## Crystals of four elements: band gap, shear modulus and transverse speed of sound

This table collects the calculated band gap, shear modulus and transverse speed of sound of 17 crystals of four elements. All values come from PBE calculations carried out in VASP.

```
crystal      structure  band gap (eV)  shear modulus (GPa)  transverse speed of sound (km/s)
YScAl2O6         P-3m1          3.819                 91.3                             4.679
CaMgZnN2          P2/c          1.274                 74.5                             4.303
LiLaTi2O6       P4/mmm          1.985                 84.9                             4.230
Al4GaAsP4           Cm          1.486                 46.2                             3.975
Ca2ScTaO6         Pmm2          2.913                 48.2                             3.128
Al6Cd4SO12       I-43m          2.709                 33.8                             2.951
K2LiAlF6         Fm-3m          7.457                 22.6                             2.764
ZrNiPtSi2        I-4m2          0.000                 63.5                             2.680
NaZr2BiO6         C2/m          3.292                 30.6                             2.497
AlAgRhRu         F-43m          0.000                 58.9                             2.486
GaInSbAs          Pmm2          0.000                 26.1                             2.218
Ba2ZnHgO4       P4/mmm          0.000                 22.3                             1.854
ZnCd2TeSe2        P3m1          0.484                 17.1                             1.788
Mg5HgTe4Se2       P3m1          0.650                 13.1                             1.751
Cd2Hg2SeS3        P3m1          0.000                 15.4                             1.594
BaZrAg2Te4        Cmm2          1.301                  8.7                             1.251
HfSnTe2Se2          C2          0.444                  4.9                             0.975
```

There is a general tendency for a higher shear modulus to be accompanied by a higher transverse speed of sound. Compare ZrNiPtSi2 with Al4GaAsP4: the shear modulus is 63.5 GPa for ZrNiPtSi2 and 46.2 GPa for Al4GaAsP4, so higher for ZrNiPtSi2, whereas the transverse speed of sound of ZrNiPtSi2, 2.680 km/s, is lower than that of Al4GaAsP4, 3.975 km/s. Of the crystals listed, YScAl2O6 has the highest shear modulus (91.3 GPa) and HfSnTe2Se2 the lowest shear modulus (4.9 GPa).